Calculations with PET-MAD-S 1.6 in UPET 0.3.1 provided the substitution energy and change in volume per atom of 13 point defects in crystals that contain oxygen, which are presented in the following table.

```
crystal    crystal structure                                                               defect  substitution energy (eV)  change in volume (%)
Ga2CO                   P3m1                                            P-doped, cell of 36 atoms                      -1.6                 5.128
RhIr3O8                 Cmmm                                           Bi-doped, cell of 24 atoms                       0.7                 4.466
AlGa3O6                   R3                                           In-doped, cell of 40 atoms                       4.3                 2.956
KBe2BO3F2                R32                                           Rb-doped, cell of 36 atoms                       0.0                 2.482
MgO                 wurtzite                                           In-doped, cell of 36 atoms                       3.9                 2.181
AlGaCO                  P3m1                                           Zn-doped, cell of 36 atoms                       0.6                -0.107
Ta2O5                   Cmmm  Ti-doped, +0.8% biaxial strain in the (001) plane, cell of 42 atoms                       1.4                -0.148
NaNbO3                   R3c                                           Cd-doped, cell of 40 atoms                       2.3                -0.243
WO3                  P-42_1m                                            V-doped, cell of 32 atoms                       1.6                -0.507
ReO3                  P6_322  V-doped, +1.5% biaxial strain in the (0001) plane, cell of 24 atoms                      -1.8                -0.591
Al3GaO6                   Cm                                           Si-doped, cell of 30 atoms                       2.6                -0.672
BaSrIn2O5                 Cc                                           La-doped, cell of 36 atoms                      -1.3                -0.742
GaInBi2O6                 R3                                           Cd-doped, cell of 30 atoms                      -0.2                -2.317
```

With a change in volume per atom of 5.128 %, P-doped Ga2CO stands at the top of the set. Cd-doped GaInBi2O6 stands at the bottom, with -2.317 %. For the crystals listed, change in volume per atom and substitution energy appear to be unrelated, at least in any clear way. The defects are neutral, and their energies refer to atoms exchanged with the pure elements.